## Crystals that contain oxygen: density, shear modulus and elastic constant C12

We calculated the density, shear modulus and elastic constant C12 of 9 crystals that contain oxygen with SevenNet-l3i5, using SevenNet. The results are shown in the table below.

| crystal | structure | density (g/cm³) | shear modulus (GPa) | C12 (GPa) |
|---|---|---|---|---|
| Ca3PbO | Pm-3m | 4.904 | 33 | 41.1 |
| K2NbSbO6 | Fm-3m | 4.924 | 107 | 71.4 |
| NaReO4 | I4_1/a | 5.075 | 10 | 9.1 |
| KNaTaNbO6 | R3 | 5.473 | 29 | 107.2 |
| BaSrZr2O6 | P4/mmm | 5.538 | 86 | 76.9 |
| GaCoO3 | cubic perovskite | 5.836 | 32 | 183.3 |
| Sc2AlBiO6 | R3 | 5.891 | 69 | 127.4 |
| HfTiInCuO6 | R3 | 6.828 | 46 | 139.0 |
| MgBi2O6 | P4_2/mnm | 7.406 | 52 | 97.7 |

Among these crystals, the density is highest for MgBi2O6, where it reaches 7.406 g/cm³. It is lowest for Ca3PbO, at 4.904 g/cm³. In this table, a higher elastic constant C12 mostly comes with a higher density. We should read this as a tendency, since not every pair of crystals follows it. One exception is given by GaCoO3 and MgBi2O6, with values of elastic constant C12 of 183.3 GPa and 97.7 GPa and values of density of 5.836 g/cm³ and 7.406 g/cm³. Here the crystal with the higher elastic constant C12, GaCoO3, has the lower density.